## Density and mean nearest-neighbour distance for a set of crystals of four elements

We calculated the density and mean nearest-neighbour distance of 14 crystals of four elements with PET-OMAD-S, using UPET. The results are given in the table. The mean atomic mass follows directly from the formula and was not calculated.

```
crystal      structure  density (g/cm³)  mean atomic mass (u)  mean nearest-neighbour distance (Å)
ZrTaNbN3          Imm2           10.333                  67.9                                2.182
TaW3Si7Ge           Cm           10.037                  83.5                                2.616
ZrNbPb2O6        Fm-3m            8.423                  69.5                                2.190
CsLaGe2O6       P4/mmm            7.120                  51.3                                2.100
Zr2Ag2Si3Ge      P-4m2            6.871                  69.4                                2.693
CdGeAs4P2        P-6m2            6.017                  68.3                                2.608
K2TaNbO6          Pmm2            5.851                  44.8                                2.121
Ba2Ru2N3F3        Fmm2            5.127                  57.6                                2.220
K2AlInTe4        I-42m            4.708                  91.3                                2.904
Na2Cd3Se3S         R3m            4.484                  72.5                                2.630
Al2GaIn4P7         R3m            4.095                  57.1                                2.425
CsRbIBr         P4/mmm            3.634                 106.3                                3.601
Mg5CdTe3S3        P3m1            3.559                  59.4                                2.555
Li2TlBiCl6       Fm-3m            3.025                  64.0                                2.960
```

The mean nearest-neighbour distance tends to be larger in crystals whose mean atomic mass is higher. For TaW3Si7Ge and Li2TlBiCl6 the order is not as expected. TaW3Si7Ge has a higher mean atomic mass (83.5 u against 64.0 u) and a smaller mean nearest-neighbour distance (2.616 Å against 2.960 Å). ZrTaNbN3 and Al2GaIn4P7 likewise depart from the trend. Of the two, ZrTaNbN3 has the higher mean atomic mass (67.9 u and 57.1 u). The mean nearest-neighbour distance of ZrTaNbN3 (2.182 Å) is nonetheless smaller than that of Al2GaIn4P7 (2.425 Å). The largest mean nearest-neighbour distance in the table is that of CsRbIBr, 3.601 Å. The smallest is that of CsLaGe2O6, 2.100 Å.

Some of these crystals exist only on paper. The calculations do not show whether all of them can be made.